# Densities of states near the Fermi level across crystals that contain scandium, as calculated

The densities of states near the Fermi level shown for these 7 crystals that contain scandium are calculated values, obtained with PBEsol in ABINIT 10.8.3. These calculations start from structures that had already been relaxed with PBE. Unlike the other columns, the mean atomic mass comes straight from the formula rather than from the calculations.

```
crystal           mean atomic mass (u)  DOS within 0.2 eV of the Fermi level (states/eV per atom)
ScBSe3 (I-4m2)                      59                                                       0.25
ScSe (rock salt)                    62                                                       0.62
ScSb (rock salt)                    83                                                       0.18
ScHfRu2 (P4/mmm)                   106                                                       0.46
ScP (rock salt)                     38                                                       0.13
ScNbH2 (Pmmm)                       35                                                       0.47
ScBi (rock salt)                   127                                                       0.20
```

Across the table, densities of states near the Fermi level run from 0.13 states/eV per atom for ScP to 0.62 states/eV per atom for ScSe. No clear link between density of states near the Fermi level and mean atomic mass emerges from these rows.